The table below covers 12 crystals that contain iron. Its columns give the net spin moment per atom, density of states near the Fermi level and Fermi velocity. None of these values was measured. They come from AM05 calculations in Quantum ESPRESSO. The crystal structures were relaxed beforehand with a different method, PBEsol.

```
crystal,net moment per atom (μB),DOS within 0.2 eV of the Fermi level (states/eV per atom),mean Fermi velocity (×10⁵ m/s)
FePd3 (Cu3Au type),1.08,0.90,2.75
FePtB2 (Amm2),0.28,0.48,3.07
FeNiPd2 (P2/m),1.10,0.98,3.03
FeCo2Ni (P2/m),1.62,0.86,3.06
FeNiB2 (Amm2),0.23,0.47,2.94
GaFeCo2 (Heusler),1.25,0.33,5.39
FePd2Pt (Pmmm),0.98,0.97,3.19
VFeC (P3m1),0.26,1.04,2.23
FeCo3 (Cu3Au type),1.73,1.29,2.61
MnFe3 (P2/m),1.77,1.06,2.51
FeNi3 (Cu3Au type),1.16,0.76,2.84
FeCo (CsCl type),2.26,0.68,3.99
```

The Fermi velocity and the density of states near the Fermi level mostly move in opposite directions here. Where the Fermi velocity is higher, the density of states near the Fermi level is usually lower. Compare FePd2Pt with FeNiB2. The Fermi velocity is 3.19 ×10⁵ m/s for FePd2Pt and 2.94 ×10⁵ m/s for FeNiB2. By the tendency, you would expect the opposite of what we find: the density of states near the Fermi level of FePd2Pt is higher, 0.97 states/eV per atom against 0.47 states/eV per atom. The density of states near the Fermi level spans a range from 0.33 states/eV per atom for GaFeCo2 to 1.29 states/eV per atom for FeCo3.